# Silicon-doped crystals that contain oxygen: distance to the site's neighbours and gap between filled and empty levels

Set: 8 silicon-doped crystals that contain oxygen. Quantities: distance to the site's neighbours and gap between filled and empty levels. Source: r2SCAN+D3(BJ) calculations in the unnamed code.

| crystal | crystal structure | defect | mean distance to neighbours (Å) | gap between filled and empty levels (eV) |
|---|---|---|---|---|
| AgNO2 | Imm2 | Si-doped, cell of 32 atoms | 1.596 | 0.0 |
| AlInO3 | P6_3/mmc | Si-doped, cell of 30 atoms | 1.760 | 0.0 |
| AsPO4 | Pnma | Si-doped, cell of 48 atoms | 1.625 | 0.8 |
| SrTiO3 | I4/mcm | Si-doped, cell of 40 atoms | 2.336 | 0.5 |
| La3SbO3 | C2/m | Si-doped, cell of 28 atoms | 3.775 | 0.0 |
| Ca3SnO | Pm-3m | Si-doped, cell of 40 atoms | 3.342 | 0.1 |
| In2O3 | R-3c | Si-doped, cell of 30 atoms | 2.135 | 0.6 |
| Ta2O5 | Cmmm | Si-doped, cell of 28 atoms | 1.708 | 0.0 |

The gap between filled and empty levels gives no useful guide to the distance to the site's neighbours for these crystals.